The table lists ionisation energy, band gap and electron affinity for 15 films that contain strontium, calculated with HSE06@PBE in GPAW 26.7.0. Geometries come from an earlier relaxation with PBEsol.

```
crystal          crystal structure                     film  ionisation energy (eV)  band gap (eV)  electron affinity (eV)
BaSrO4(100)                 Pmn2_1                   10.1 Å                     4.7          3.951                   0.762
SrCaF4(11-20)                 R-3m                    5.9 Å                     8.2          7.297                   0.853
SrF2(010)                     Pnma                    7.5 Å                     9.1          8.110                   0.951
SrO(001)                 rock salt                    7.7 Å                     4.9          3.766                   1.086
SrPbF4(11-20)                 R-3m                    4.1 Å                     7.6          6.478                   1.155
BaSrS2(110)                      –   8 Å, Ba at the surface                     4.2          2.984                   1.231
SrSiN2(010)                 P2_1/c                    3.6 Å                     4.0          2.568                   1.473
BaSrPdO3(001)                    –  13 Å, Ba at the surface                     3.4          1.876                   1.485
BaSrCl4(101)                P4/mmm                   12.3 Å                     8.1          6.530                   1.586
CsSrCl3(110)                  Cmcm                   12.4 Å                     7.7          6.072                   1.625
SrClF(11-20)              P6_3/mmc                    4.1 Å                     8.8          7.202                   1.628
SrCl2(010)                    Pnnm                   10.0 Å                     8.5          6.419                   2.125
Sr2Ca2SiGe(100)             Pmn2_1                    9.8 Å                     3.1          0.586                   2.472
SrTe(110)                rock salt                    7.0 Å                     4.2          1.732                   2.491
SrSnS3(010)                   Pnma                    3.9 Å                     7.3          3.729                   3.526
```

As a rule, though not without exceptions, a crystal with a larger band gap also has a higher ionisation energy. Not every pair follows this. For BaSrO4(100) the band gap is 3.951 eV, for SrSnS3(010) it is 3.729 eV, yet the ionisation energy of BaSrO4(100), at 4.7 eV, is lower than the 7.3 eV of SrSnS3(010). Averaged over the 4 crystals that contain fluorine, the band gap is 7.272 eV, against 3.656 eV for the remaining ones.